# Maximum zone-centre phonon frequency without LO shift and Young's modulus computed for a set of crystals that contain iridium

The maximum zone-centre phonon frequency without LO shift and Young's modulus given here for 10 crystals that contain iridium are results of SevenNet-l3i5 calculations run in SevenNet 0.13.0. Unlike the other columns, the mean atomic mass is not calculated but taken from the formula.

```
crystal               max. phonon at Γ, no LO shift (cm⁻¹)  Young's modulus (GPa)  mean atomic mass (u)
TiCo2IrSi4 (Pm)                                        439                 125.67                 58.79
Al8CoRh2IrRu4 (Cmmm)                                   414                 190.87                 67.32
CoIrSi2Ge2 (R-3m)                                      317                  54.47                 75.43
Cu7Ir (P4/mmm)                                         241                 119.10                 79.63
HfNiIrSi2 (Cccm)                                       515                 145.54                 97.11
PtIr2RuSi4 (Pm)                                        421                 157.60                 99.12
Ga2Ir (P4/mmm)                                         269                  74.93                110.56
Ni4Ir5 (I4/mmm)                                        246                 273.98                132.87
NbRhIr2 (P4/mmm)                                       192                 241.26                145.06
Ir6GePb (P-6m2)                                        157                  50.54                179.14
```

- HfNiIrSi2 has the highest maximum zone-centre phonon frequency without LO shift in the set, 515 cm⁻¹, while Ir6GePb has the lowest maximum zone-centre phonon frequency without LO shift, 157 cm⁻¹.
- Most crystals with a higher mean atomic mass show a lower maximum zone-centre phonon frequency without LO shift.
- HfNiIrSi2 and Al8CoRh2IrRu4 are one exception to this tendency: HfNiIrSi2 has the higher mean atomic mass (97.11 u against 67.32 u), yet its maximum zone-centre phonon frequency without LO shift is higher (515 cm⁻¹ against 414 cm⁻¹).
- The mean maximum zone-centre phonon frequency without LO shift is 423 cm⁻¹ for the 4 crystals that contain silicon and 253 cm⁻¹ for the others.